Below are calculated values of the density and band gap for 10 crystals that contain oxygen. The method throughout was LDA, run in SIESTA.

```
crystal     structure  density (g/cm³)  band gap (eV)
ZrGeO4          P-4m2              6.1           0.87
HfRu2PbO6      P4/mmm             10.0           0.00
CoHgPd2O4        C2/m              9.1           0.00
Ca2SnO4          Pbam              4.9           2.79
Sr2ZnMoO6       Fm-3m              6.0           2.01
TaNbO4           Pmmm              8.2           0.00
BiSb3Br4O4       I4mm              6.9           1.37
TiSn3O6        P4/mmm              6.7           1.26
LiTaO3         P4/mbm              7.1           2.26
SbBrO          P4/nmm              6.4           1.29
```

Where the band gap is larger, the density is mostly lower, though not in every case. LiTaO3 goes against this: its band gap is larger than that of ZrGeO4 (2.26 eV against 0.87 eV), yet its density is higher (7.1 g/cm³ against 6.1 g/cm³). Measured band gaps are usually larger than those obtained with LDA. Calculations of this kind do not show whether all of these crystals can be made, and some exist only on paper.